Films that contain oxygen: minimum direct gap and mean nearest-neighbour distance

The table holds calculated minimum direct gap and mean nearest-neighbour distance for 14 films that contain oxygen. The method was vdW-DF-cx, and the program was SIESTA 5.4.2.

| crystal | crystal structure | film | minimum direct gap (eV) | mean nearest-neighbour distance (Å) |
|---|---|---|---|---|
| ZnO(001) | rock salt | 14.9 Å | 2.3 | 2.1302 |
| InGaZnO4(11-20) | R3m | 4.9 Å | 1.1 | 1.9627 |
| Al2CuAgO4(11-20) | P-6m2 | 5.8 Å | 1.2 | 1.8596 |
| ZrO2(010) | P2_1/c | 5.2 Å | 2.4 | 1.9874 |
| TiSiO4(010) | Cmmm | 9.4 Å | 0.6 | 1.8319 |
| SiGeO4(010) | Cmmm | 6.2 Å | 2.1 | 1.7930 |
| Ba2SnO4(001) | I4/mmm | 6.6 Å | 2.6 | 2.3045 |
| SnO2(001) | rutile | 8.0 Å | 0.3 | 2.0444 |
| Li2O(311) | antifluorite | 12.6 Å | 2.9 | 1.9172 |
| MgO(001) | rock salt | 8.4 Å | 3.8 | 2.1231 |
| HfO2(100) | P4_2/nmc | 5.3 Å | 2.7 | 2.0667 |
| GeO2(100) | P4_32_12 | 10.0 Å | 2.9 | 1.7866 |
| KCaCO3F(11-20) | P-6m2 | 10.3 Å | 4.4 | 1.7827 |
| InCuO2(11-20) | R3m | 3.5 Å | 0.9 | 1.9650 |

In this table, knowing the minimum direct gap does not tell us much about the mean nearest-neighbour distance. Of all the crystals, Ba2SnO4(001) has the largest mean nearest-neighbour distance. It is 2.3045 Å. At the other end stands KCaCO3F(11-20), with 1.7827 Å.